For 11 crystals that contain tellurium, the formation energy, band gap and mean nearest-neighbour distance were calculated with PBEsol+D3(BJ), using GPAW. The values are collected below. The mean atomic mass is read off the formula, so it does not depend on the calculations.

| crystal | mean atomic mass (u) | formation energy (eV/atom) | band gap (eV) | mean nearest-neighbour distance (Å) |
|---|---|---|---|---|
| Li2Ga2TeSe3 (C2) | 64.73 | -0.77 | 2.1 | 2.45 |
| Sr4TeS3 (Pm-3m) | 71.78 | -2.13 | 1.9 | 3.04 |
| Sr4Te3S (Pm-3m) | 95.67 | -1.84 | 1.6 | 3.19 |
| Zn4TeSe3 (P-43m) | 78.25 | -0.52 | 1.1 | 2.45 |
| ZnTe (P6_422) | 96.49 | -0.23 | 0.7 | 2.62 |
| ZnCd3TeSe3 (P3m1) | 95.89 | -0.44 | 0.6 | 2.56 |
| Cd3SnTeSe3 (P3m1) | 102.56 | -0.31 | 0.6 | 2.67 |
| Ga4TeSeS2 (P3m1) | 68.70 | -0.52 | 0.2 | 2.42 |
| K2Ga2TeSO2 (Pmm2) | 51.16 | -1.15 | 0.0 | 2.22 |
| KGaTeO (Pmm2) | 63.10 | -1.04 | 0.0 | 2.30 |
| Cd3HgTeSe3 (P3m1) | 112.79 | -0.35 | 0.0 | 2.63 |

Of the crystals in the table, Sr4Te3S has the largest mean nearest-neighbour distance, 3.19 Å, and K2Ga2TeSO2 the smallest, 2.22 Å. On the whole, the mean atomic mass rises with the mean nearest-neighbour distance: where the mean nearest-neighbour distance is larger, the mean atomic mass tends to be higher too. This does not hold for Sr4TeS3 against ZnTe. With 3.04 Å its mean nearest-neighbour distance is larger than the 2.62 Å of ZnTe, but its mean atomic mass is lower: 71.78 u compared with 96.49 u.